This table gives calculated values of the Young's modulus, elastic constant C33 and elastic constant C12 for 17 crystals of three elements. The calculations were carried out with PET-MAD-S 1.6 in UPET 0.3.1. The mean atomic mass is not a result of the calculations. It follows directly from the chemical formula.

| crystal | structure | mean atomic mass (u) | Young's modulus (GPa) | C33 (GPa) | C12 (GPa) |
|---|---|---|---|---|---|
| Hf2Ti3C5 | R-3m | 56.06 | 423.44 | 444.7 | 113.22 |
| RuMoN2 | R-3m | 56.26 | 271.45 | 359.7 | 264.15 |
| TiAlN2 | P-4m2 | 25.72 | 248.99 | 289.3 | 89.81 |
| SiPbC2 | P6_3mc | 64.83 | 219.27 | 281.3 | 83.45 |
| ScGaN2 | P3m1 | 35.67 | 162.58 | 204.1 | 111.56 |
| Si6SnPb | R3m | 61.80 | 95.58 | 131.1 | 46.72 |
| Si4GePb | P3m1 | 65.36 | 95.23 | 139.9 | 38.47 |
| Al3BSb4 | P-4m2 | 72.35 | 88.40 | 100.5 | 23.13 |
| ZrVRu | P-62m | 81.08 | 83.31 | 140.2 | 145.04 |
| Ca2NF | P-3m1 | 28.29 | 77.70 | 180.5 | 48.50 |
| GaInF6 | R-3 | 37.32 | 75.55 | 101.5 | −11.29 |
| Mg5Te4S | I4/mmm | 66.40 | 74.34 | 65.6 | 25.32 |
| Zn3Ag3Au2 | P4mm | 114.21 | 67.51 | 103.3 | 80.33 |
| Pb3Te2S | I4/mmm | 151.48 | 52.52 | 105.8 | 45.24 |
| Hg2SeS | R-3m | 128.05 | 42.46 | 96.4 | 55.40 |
| Ge4TeSe3 | R3m | 81.88 | 41.56 | 20.3 | 19.94 |
| SiSn2Pb5 | P3m1 | 162.69 | 36.77 | 65.2 | 28.51 |

The Young's modulus and the elastic constant C33 tend to rise together: most crystals with a higher Young's modulus also have a higher elastic constant C33. The comparison of Si6SnPb with Ca2NF runs against this pattern. Although Si6SnPb has a higher Young's modulus (95.58 GPa versus 77.70 GPa), its elastic constant C33 of 131.1 GPa is lower than that of Ca2NF (180.5 GPa). Likewise, Al3BSb4 has a higher Young's modulus than Pb3Te2S (88.40 GPa and 52.52 GPa, respectively), and yet its elastic constant C33 is lower, with 100.5 GPa compared with 105.8 GPa. The values of elastic constant C33 span the interval between Ge4TeSe3, at 20.3 GPa, and Hf2Ti3C5, at 444.7 GPa.